### Calculated band gaps of crystals of space group Pm that contain oxygen

The table lists 9 crystals of space group Pm that contain oxygen with their band gaps, calculated with PBE+U in SIESTA. The calculations used structures previously relaxed with PBEsol. Mean atomic masses are taken from the formulas, not from the calculations.

| crystal | band gap (eV) | mean atomic mass (u) |
|---|---|---|
| HfSi2GeO8 | 3.6 | 36.3 |
| Ta3NbO10 | 1.9 | 56.8 |
| Ti2SnPb3O9 | 2.5 | 65.3 |
| Li6VPO8 | 4.2 | 15.7 |
| Zr2HfGeO8 | 3.9 | 46.8 |
| HfTi2GeO8 | 3.4 | 39.6 |
| Hf2TiSiO8 | 3.3 | 46.7 |
| HfGeSn2O8 | 1.5 | 51.4 |
| Ta3VO10 | 1.6 | 53.8 |

A higher mean atomic mass tends to go with a smaller band gap, though not in every case. Against the tendency, the band gap of Ti2SnPb3O9 is larger than that of HfGeSn2O8 (2.5 eV against 1.5 eV), although Ti2SnPb3O9 has the higher mean atomic mass (65.3 u against 51.4 u). The largest band gap in the table is found for Li6VPO8 (4.2 eV), the smallest for HfGeSn2O8 (1.5 eV).